Results for films that contain silicon: surface energy and mean nearest-neighbour distance

Here are 10 films that contain silicon. For each one we give the surface energy and mean nearest-neighbour distance, calculated with PBEsol in Quantum ESPRESSO 7.5.

\begin{tabular}{lrrrr}
\hline
crystal & crystal structure & film & surface energy (J/m²) & mean nearest-neighbour distance (Å) \\
\hline
SiSn(11-20) & NiAs type & 5.7 Å & 0.7 & 2.73 \\
HfSiS(100) & P4/nmm & 8.8 Å & 1.8 & 2.54 \\
WMo2Si6(001) & C222 & 13.2 Å & 2.2 & 2.50 \\
VSi2(0001) & P6\_222 & 6.3 Å & 2.4 & 2.47 \\
NiPtSiGe(110) & P4mm & 7.0 Å & 0.9 & 2.41 \\
ZrNiSi2(100) & Pmn2\_1 & 3.8 Å & 1.7 & 2.40 \\
PdRuSi4(11-20) & R-3m & 6.0 Å & 1.4 & 2.40 \\
Si5GeC2(11-20) & R3m & 4.9 Å & 1.1 & 2.06 \\
SiGeO4(010) & Pmn2\_1 & 17.3 Å & 0.9 & 1.80 \\
SiO2(10-10) & P3\_121 & 5.7 Å & 2.0 & 1.59 \\
\hline
\end{tabular}

SiSn(11-20) has the largest mean nearest-neighbour distance in the table, at 2.73 Å. SiO2(10-10) has the smallest mean nearest-neighbour distance, at 1.59 Å. Knowing the surface energy of a crystal in this table does not tell you much about its mean nearest-neighbour distance.